# Results for crystals that contain nitrogen: band gaps

The values in this table were calculated, not taken from elsewhere: band gaps for 11 crystals that contain nitrogen, from LDA runs in ABINIT 10.8.3. All structures had been relaxed with PBE first, and the calculations here were done on those. The mean atomic mass did not need a calculation and simply followed from the chemical formula.

| crystal | mean atomic mass (u) | band gap (eV) |
|---|---|---|
| WN (WC type) | 98.92 | 0.0 |
| InBi2N3 (P-3m1) | 95.80 | 0.0 |
| Ta2NbCN2 (P3m1) | 82.47 | 0.0 |
| ScIn3N4 (Pm-3m) | 55.68 | 0.0 |
| TaV2N3 (P-6m2) | 54.14 | 0.0 |
| GaN (zinc blende) | 41.87 | 1.6 |
| Sc2InN3 (P-3m1) | 41.13 | 0.4 |
| InBN2 (P3m1) | 38.41 | 0.8 |
| MgZn2N2 (P-3m1) | 36.62 | 0.2 |
| Al2GaB2N5 (R3m) | 21.53 | 2.8 |
| AlBN2 (P3m1) | 16.45 | 4.1 |

For the 3 crystals that contain boron, the band gap averaged 2.6 eV, compared with 0.3 eV for the remaining ones. There was a general tendency for a higher mean atomic mass to go with a smaller band gap. One exception was GaN: its mean atomic mass was higher than that of MgZn2N2 (41.87 u against 36.62 u), yet its band gap was larger (1.6 eV against 0.2 eV).

With LDA, calculated band gaps tend to come out smaller than the measured values.